We calculated the volume per atom and net spin moment per atom of 6 crystals that contain antimony with HSE06, using the unnamed code, and list them in the following table.

| crystal | volume per atom (Å³) | net moment per atom (μB) |
|---|---|---|
| Gd4BiSbO4 (Pmmn) | 20.61 | 2.797 |
| CrWSbO (P4/nmm) | 19.54 | 0.007 |
| Gd4BiSbC4 (P4/mmm) | 20.69 | 2.803 |
| Gd2SbO2 (I4/mmm) | 20.32 | 2.800 |
| FeSb (P6/mmm) | 19.80 | 1.504 |
| Gd4BiSbO4 (P4/mmm) | 20.64 | 2.800 |

In most cases, the larger the net spin moment per atom, the larger the volume per atom. The trend does not hold for Gd2SbO2 and Gd4BiSbO4 (Pmmn), among others: Gd2SbO2 has the larger net spin moment per atom of the two (2.800 μB against 2.797 μB) but a smaller volume per atom (20.32 Å³ against 20.61 Å³). A mean volume per atom of 20.65 Å³ holds for the 3 crystals that contain bismuth, compared with 19.89 Å³ for the remaining ones.